# Calculated effective electron mass, density, formation energy and band gap of crystals of space group P4/mmm that contain oxygen

I calculated effective electron mass, density, formation energy and band gap for 11 crystals of space group P4/mmm that contain oxygen with PBEsol, using the unnamed code. The results are collected in the table below.

| crystal | electron mass (mₑ) | density (g/cm³) | formation energy (eV/atom) | band gap (eV) |
|---|---|---|---|---|
| BaHfIn2O6 | 0.5 | 7.9 | −1.83 | 1.00 |
| Ba2CaTi3O9 | 0.6 | 5.5 | −3.21 | 1.81 |
| CaHf2PbO6 | 0.6 | 8.5 | −2.89 | 3.24 |
| BaZrAl2O6 | 0.6 | 6.1 | −2.97 | 1.72 |
| LaYSc2O6 | 0.6 | 5.4 | −3.28 | 2.53 |
| Ba3ZrTi2O9 | 0.6 | 6.2 | −3.26 | 1.82 |
| Mg2ZrHfO6 | 0.2 | 5.1 | −2.59 | 0.76 |
| CaZrAl2O6 | 0.6 | 4.8 | −3.01 | 1.77 |
| BaSrHf2O6 | 0.5 | 8.0 | −3.40 | 3.64 |
| SrTiAl2O6 | 0.9 | 4.8 | −2.70 | 0.39 |
| Sr2CaHf3O9 | 0.5 | 7.2 | −3.34 | 3.70 |

The band gap and the formation energy tend to move in opposite directions: a larger band gap usually comes with a lower formation energy. This does not hold for CaHf2PbO6 and Ba2CaTi3O9. Although CaHf2PbO6 has the larger band gap (3.24 eV against 1.81 eV), its formation energy of −2.89 eV/atom is higher than that of Ba2CaTi3O9, −3.21 eV/atom. I find the largest band gap for Sr2CaHf3O9 (3.70 eV) and the smallest for SrTiAl2O6 (0.39 eV). Among the entries, 3 crystals contain aluminium. Their mean band gap comes to 1.29 eV, while the remaining crystals give 2.31 eV.